Table of degree of spin polarisation near the Fermi level, formation energy and maximum atomic spin moment for crystals that contain nickel

The table lists degree of spin polarisation near the Fermi level, formation energy and maximum atomic spin moment for 6 crystals that contain nickel. All values were calculated at the PBE level with Quantum ESPRESSO 7.5.

| crystal | structure | degree of spin polarisation (%) | formation energy (eV/atom) | max. spin moment of an atom (μB) |
|---|---|---|---|---|
| Co3Ni2Ru5 | Cmmm | 6.59 | 0.1776 | 1.2 |
| Co3Ni2Pd5 | Cmmm | 78.57 | 0.0519 | 2.1 |
| Fe5Co3Ni2 | Cmmm | 70.66 | -0.0115 | 2.8 |
| MnNi4Pd2Pt | Pmmm | 63.49 | -0.0641 | 3.5 |
| FeNi3 | Cu3Au type | 62.72 | -0.0970 | 3.0 |
| MnCoNiPt | Pmmm | 20.78 | -0.1492 | 3.2 |

Knowing the formation energy tells little about the degree of spin polarisation near the Fermi level here. The highest degree of spin polarisation near the Fermi level in the table belongs to Co3Ni2Pd5, at 78.57 %. The lowest belongs to Co3Ni2Ru5, at 6.59 %.